Here we look at 6 crystals of space group P-6m2. For each one, PBEsol calculations in Quantum ESPRESSO 7.5 gave the degree of spin polarisation near the Fermi level, density of states near the Fermi level, net spin moment per atom and Fermi velocity shown in the table.

```
crystal	degree of spin polarisation (%)	DOS within 0.2 eV of the Fermi level (states/eV per atom)	net moment per atom (μB)	mean Fermi velocity (×10⁵ m/s)
NbCrSe2	38.5	0.40	1.1	3.41
CoNi2Ru	34.2	1.35	0.7	2.54
Co2AuSn	63.8	1.14	0.6	2.48
Cr2SbTe	29.1	0.58	1.5	4.16
Al3Co	12.4	0.60	0.1	3.98
FeCo2Ni	60.5	1.08	1.6	2.56
```

Crystals with a higher Fermi velocity mostly have a lower density of states near the Fermi level. Not every pair follows this. For CoNi2Ru and Co2AuSn the Fermi velocity is 2.54 ×10⁵ m/s and 2.48 ×10⁵ m/s, and the density of states near the Fermi level is 1.35 states/eV per atom and 1.14 states/eV per atom, so CoNi2Ru has the higher Fermi velocity but the higher density of states near the Fermi level. The density of states near the Fermi level ranges from 0.40 states/eV per atom for NbCrSe2 up to 1.35 states/eV per atom for CoNi2Ru.